Calculations with r2SCAN in the unnamed code gave the shear modulus, volume per atom and Debye temperature for 10 crystals that contain nitrogen, which are tabulated below.

```
crystal             shear modulus (GPa)  volume per atom (Å³)  elastic Debye temperature (K)
TaN (WC type)                    258.74                  10.8                          617.6
CrMoCN (P-6m2)                   251.98                   9.1                          889.4
Sc3AlN4 (P4/mmm)                 171.29                  10.7                          948.7
ZrTiN2 (P4/mmm)                  170.92                  10.9                          771.9
YSc4N5 (I4/m)                    154.26                  12.1                          823.7
TiWN (Pmn2_1)                    149.21                  12.0                          525.5
Sc3GaN4 (Pmmm)                   145.40                  10.9                          804.9
W2N (P-31m)                      130.27                  12.3                          398.3
Li5HfAs2N (P4/mmm)                50.90                  14.9                          441.2
Sr6AlGaN6 (P-6)                   39.48                  19.2                          371.1
```

In general, a larger volume per atom went together with a lower shear modulus, although not in every case. One deviation concerned YSc4N5 and Sc3GaN4. Although YSc4N5 had the larger volume per atom, with 12.1 Å³ against 10.9 Å³, its shear modulus (154.26 GPa) was higher than that of Sc3GaN4 (145.40 GPa).